We calculate work function and density of states near the Fermi level for 15 films with (10-10) faces with PBEsol, running VASP, and list the results below. We take structures that were relaxed beforehand with PBE, not with the method of these calculations.

| crystal | crystal structure | film | work function (eV) | DOS within 0.2 eV of the Fermi level (states/eV per atom) |
|---|---|---|---|---|
| AlCu(10-10) | R-3m | 6.4 Å | 4.36 | 0.318 |
| LiAg(10-10) | NiAs type | 12.7 Å | 3.42 | 0.359 |
| Co2NiSi6(10-10) | P-3m1 | 13.2 Å | 4.93 | 0.381 |
| Cu3Sn(10-10) | P6_3/mmc | 9.7 Å | 4.41 | 0.382 |
| NaHg2(10-10) | P6/mmm | 13.4 Å | 3.86 | 0.386 |
| TaMoN2(10-10) | P-3m1 | 10.0 Å | 4.31 | 0.422 |
| Pt2Ge(10-10) | P-62m | 5.9 Å | 5.11 | 0.497 |
| Pd3Te4Se2(10-10) | – | 11 Å, Se at the surface | 5.27 | 0.524 |
| Mo5AsP4(10-10) | – | 14 Å, As at the surface | 4.67 | 0.528 |
| InSn(10-10) | NiAs type | 15.9 Å | 4.07 | 0.575 |
| PtSn3Te8(10-10) | P-3m1 | 11.1 Å | 4.94 | 0.627 |
| TaW2(10-10) | P-3m1 | 15.8 Å | 4.28 | 0.703 |
| FeSi(10-10) | NiAs type | 4.8 Å | 4.66 | 1.005 |
| TiAl(10-10) | P-3m1 | 5.1 Å | 4.23 | 1.277 |
| Ti(10-10) | hcp | 7.6 Å | 3.89 | 1.780 |

Pd3Te4Se2(10-10) has the largest work function in the table, at 5.27 eV, and LiAg(10-10) the smallest, at 3.42 eV. For this set, knowing the work function tells us little about the density of states near the Fermi level. NaHg2(10-10) and Ti(10-10) have nearly the same work function (3.86 eV and 3.89 eV), but their density of states near the Fermi level differs clearly: 0.386 states/eV per atom against 1.780 states/eV per atom.